### Calculated band gap, minimum optical phonon frequency, mean nearest-neighbour distance and effective electron mass of crystals that contain zirconium

Below are the band gap, minimum optical phonon frequency, mean nearest-neighbour distance and effective electron mass of 11 crystals that contain zirconium, as calculated using PBE in the unnamed code.

| crystal | band gap (eV) | min. optical phonon at Γ (cm⁻¹) | mean nearest-neighbour distance (Å) | electron mass (mₑ) |
|---|---|---|---|---|
| Zr3GeO8 (C222) | 3.62 | 112.1 | 1.999 | 1.68 |
| BaSrZr2O6 (Amm2) | 3.27 | -28.0 | 2.228 | 0.55 |
| Ba4SrZr5O15 (Cmmm) | 3.20 | -66.0 | 2.276 | 0.51 |
| ZrSnPb2O6 (Fm-3m) | 2.47 | -160.3 | 2.242 | 0.29 |
| ZrHfPb2O6 (Fm-3m) | 2.36 | -167.1 | 2.258 | 0.28 |
| Zr2Sn3O10 (Cmmm) | 2.24 | 66.1 | 2.097 | 0.38 |
| Zr3Si3N8 (P-6) | 2.09 | -100.6 | 1.843 | 0.47 |
| ZrPtSn (half-Heusler) | 0.97 | 160.5 | 2.776 | 0.85 |
| ZrHf2SnS8 (I-42m) | 0.95 | 53.9 | 2.504 | 0.63 |
| Zr2As3PS12 (Pm) | 0.94 | 50.3 | 2.186 | 0.84 |
| Sr2ZrPbO6 (P4/mmm) | 0.63 | -89.9 | 2.268 | 0.21 |

The effective electron mass ranges from 0.21 mₑ for Sr2ZrPbO6 to 1.68 mₑ for Zr3GeO8. The data suggest that the effective electron mass is generally larger for crystals with a higher minimum optical phonon frequency.

This does not hold for every pair. Zr2Sn3O10 has the higher minimum optical phonon frequency (66.1 cm⁻¹ against -28.0 cm⁻¹ for BaSrZr2O6), yet its effective electron mass is smaller: 0.38 mₑ against 0.55 mₑ. Averaged over the 3 crystals that contain lead, the effective electron mass is 0.26 mₑ. For the others the mean is 0.74 mₑ.

A negative figure in the phonon frequency column marks an imaginary frequency. It follows that the structure is not stable in its present form.